I ran PBE calculations in VASP 6.6.1 for 11 crystals of space group C2/m, and the table gives their mean nearest-neighbour distance and minimum direct gap.

```
crystal    mean nearest-neighbour distance (Å)  minimum direct gap (eV)
Cs2BrCl                                   3.59                      4.4
LaLuTl2S4                                 2.84                      1.8
Na3Ag2Cl5                                 2.81                      2.7
SiGe2                                     2.41                      0.8
ScIn7N8                                   2.33                      0.3
Li2P3                                     2.30                      0.9
Sr2HfTiO6                                 2.11                      2.7
YSc2Al3N6                                 2.07                      0.8
LaAlO3                                    1.99                      2.5
LaScCu2O4                                 1.94                      2.4
NbCuO3                                    1.88                      1.1
```

At the top of the mean nearest-neighbour distance range is Cs2BrCl with 3.59 Å, and at the bottom is NbCuO3 with 1.88 Å. There is no clear trend linking the mean nearest-neighbour distance to the minimum direct gap in these results. For Sr2HfTiO6 the minimum direct gap is 2.7 eV and for YSc2Al3N6 it is 0.8 eV, a clear difference, even though their mean nearest-neighbour distance values, 2.11 Å and 2.07 Å, are nearly the same.